# Density of states near the Fermi level and defect formation energy of point defects in crystals that contain yttrium from calculation

The density of states near the Fermi level and defect formation energy in this table belong to 11 point defects in crystals that contain yttrium and result from calculations with PBEsol in VASP.

```
crystal    crystal structure                                             defect  DOS within 0.4 eV of the Fermi level (states/eV per atom)  defect formation energy (eV)
YSc2N3                 P-3m1                 Y-on-Sc antisite, cell of 24 atoms                                                        0.0                           0.7
YB6                    Pm-3m                   B interstitial, cell of 29 atoms                                                        0.1                           3.9
YSb                rock salt                  Li interstitial, cell of 33 atoms                                                        0.2                           0.0
YC6                 P6_3/mmc                        C vacancy, cell of 41 atoms                                                        0.2                           2.3
YIn3N4                 Pm-3m                 In-on-Y antisite, cell of 32 atoms                                                        0.2                           3.6
Y3TlP4                 Pm-3m                        Y vacancy, cell of 31 atoms                                                        0.3                           5.3
YTaBe2Si2              P-3m1                  Be interstitial, cell of 25 atoms                                                        0.3                           2.3
YAl8Cu4               I4/mmm  Y-on-Al antisite (14-fold site), cell of 26 atoms                                                        0.3                           0.8
SrYPb6                 Fm-3m                Sr-on-Pb antisite, cell of 32 atoms                                                        0.5                          -0.2
YNbMo4                 F-43m                 Y-on-Nb antisite, cell of 24 atoms                                                        0.7                           0.3
Y                        hcp                   Y interstitial, cell of 37 atoms                                                        1.5                           2.5
```

The defect formation energy goes up and down with no clear dependence on the density of states near the Fermi level. The defects here are neutral, and the pure elements serve as the reference for the exchanged atoms.